**Crystals that contain silicon: density of states near the Fermi level and formation energy**

This page collects density of states near the Fermi level and formation energy for 6 crystals that contain silicon. All values come from r2SCAN calculations in the unnamed code.

```
crystal        structure  DOS within 0.2 eV of the Fermi level (states/eV per atom)  formation energy (eV/atom)
HfPdSi2           Pmc2_1                                                      0.283                     -0.4576
NbSi2C3             P3m1                                                      0.453                     -0.0675
Zr2TiNiSi4            Pm                                                      0.425                     -0.6263
Be2Si       antifluorite                                                      0.122                      0.2492
LiRh2Si2          P4/mbm                                                      0.213                     -0.7863
TiVSiC               R3m                                                      0.793                     -0.6197
```

Of all crystals in the table, Be2Si has the highest formation energy (0.2492 eV/atom) and LiRh2Si2 the lowest (-0.7863 eV/atom). We find no clear link between density of states near the Fermi level and formation energy in these data.